Below are the effective hole mass, volume per atom and formation energy of 12 crystals of space group Imm2, obtained from revTPSS calculations in VASP. The mean atomic mass requires no calculation, since the formula alone fixes it.

| crystal | hole mass (mₑ) | volume per atom (Å³) | formation energy (eV/atom) | mean atomic mass (u) |
|---|---|---|---|---|
| Zr2SiGeO8 | 1.73 | 10.90 | -2.667 | 34.26 |
| Cd3TeSeS | 0.20 | 29.82 | -0.470 | 95.98 |
| MgZn2Hg2S5 | 0.33 | 22.73 | -0.607 | 71.65 |
| Zn2CdHg2S5 | 0.26 | 23.30 | -0.420 | 80.47 |
| Al3Ga2As3P2 | 0.24 | 21.91 | -0.428 | 50.71 |
| SiGeSn2O8 | 1.35 | 10.56 | -1.925 | 38.84 |
| LaScAl2O6 | 1.06 | 10.34 | -3.297 | 33.38 |
| Al3In2As3P2 | 0.22 | 23.99 | -0.349 | 59.73 |
| YAlGaN3 | 0.41 | 11.03 | -0.906 | 37.94 |
| Al3B2As3P2 | 0.28 | 18.12 | -0.132 | 38.93 |
| Zn3TeSeS | 0.27 | 22.92 | -0.539 | 72.46 |
| Hf2SiGeO8 | 1.68 | 10.70 | -2.738 | 48.81 |

The volume per atom broadly decreases as the effective hole mass increases across the table. Compared with LaScAl2O6, Zr2SiGeO8 has a larger effective hole mass (1.73 mₑ against 1.06 mₑ) but a larger volume per atom (10.90 Å³ against 10.34 Å³), contrary to the trend. Another counterexample concerns Zn3TeSeS and Al3Ga2As3P2. Although Zn3TeSeS has the larger effective hole mass of the two (0.27 mₑ versus 0.24 mₑ), its volume per atom is larger (22.92 Å³ versus 21.91 Å³). Zr2SiGeO8 has the largest effective hole mass in the table, at 1.73 mₑ, and Cd3TeSeS the smallest, at 0.20 mₑ. Averaged over the 3 crystals that contain germanium, the effective hole mass is 1.59 mₑ, against 0.36 mₑ for the rest.